Below are the density of states near the Fermi level, work function and surface energy for 9 films that contain silver. I computed every value with PBE in SIESTA.

| crystal | crystal structure | film | DOS within 0.2 eV of the Fermi level (states/eV per atom) | work function (eV) | surface energy (J/m²) |
|---|---|---|---|---|---|
| LiAgH3(11-20) | R3c | 7.5 Å | 0.081 | 4.4 | 0.3 |
| InAgAu3(11-20) | P3m1 | 9.2 Å | 0.341 | 4.4 | 0.8 |
| AlCuAg(11-20) | R3m | 7.2 Å | 0.387 | 4.2 | 1.1 |
| TiTaAl3Ag(010) | Amm2 | 8.0 Å | 0.563 | 3.8 | 1.8 |
| CoAgAs4(11-20) | R-3m | 8.4 Å | 0.619 | 4.6 | 0.4 |
| AgW2(010) | Fmmm | 4.4 Å | 0.723 | 4.3 | 2.0 |
| CoCu2Ag(110) | P4/mmm | 5.7 Å | 0.817 | 4.2 | 1.6 |
| TiAg(100) | P4/nmm | 8.7 Å | 0.891 | 3.2 | 1.7 |
| AlCoAg(100) | I4mm | 5.8 Å | 1.168 | 3.9 | 1.8 |

On the whole the surface energy falls as the work function rises, with some exceptions. One exception is AgW2(010): its work function is larger than that of TiAg(100) (4.3 eV against 3.2 eV), yet its surface energy is higher (2.0 J/m² against 1.7 J/m²).